## Computed density and volume per atom, crystals that contain silicon

VASP was used with PBE to calculate the density and volume per atom of the 8 crystals that contain silicon tabulated below. The column giving mean atomic mass is obtained from each formula and is not an outcome of the calculations.

```
crystal     structure  density (g/cm³)  mean atomic mass (u)  volume per atom (Å³)
HfSi2            Cmcm             7.93                 78.22                  16.4
Co2IrRuSi8        R3m             6.25                 52.99                  14.1
ZrTiSiGe         P2_1             5.86                 59.95                  17.0
Si3Ge2PbC2       P3m1             5.76                 57.59                  16.6
Zr2HfSi3C6       P31m             5.34                 43.10                  13.4
Si2GeSn2C3       Fmm2             5.33                 50.28                  15.7
HfSi5Ge6         P3m1             4.51                 62.89                  23.2
Si2GeSn          Pmm2             4.16                 61.88                  24.7
```

There is a broad tendency for a higher mean atomic mass to go with a larger volume per atom. HfSi2 and ZrTiSiGe go against this tendency. The mean atomic mass of HfSi2 is higher (78.22 u compared with 59.95 u), but its volume per atom, at 16.4 Å³, is smaller than the 17.0 Å³ of ZrTiSiGe. The 5 crystals that contain germanium have a mean volume per atom of 19.4 Å³. For the remaining entries the mean is 14.6 Å³. Of the crystals listed, Zr2HfSi3C6 has the smallest volume per atom (13.4 Å³) and Si2GeSn the largest (24.7 Å³).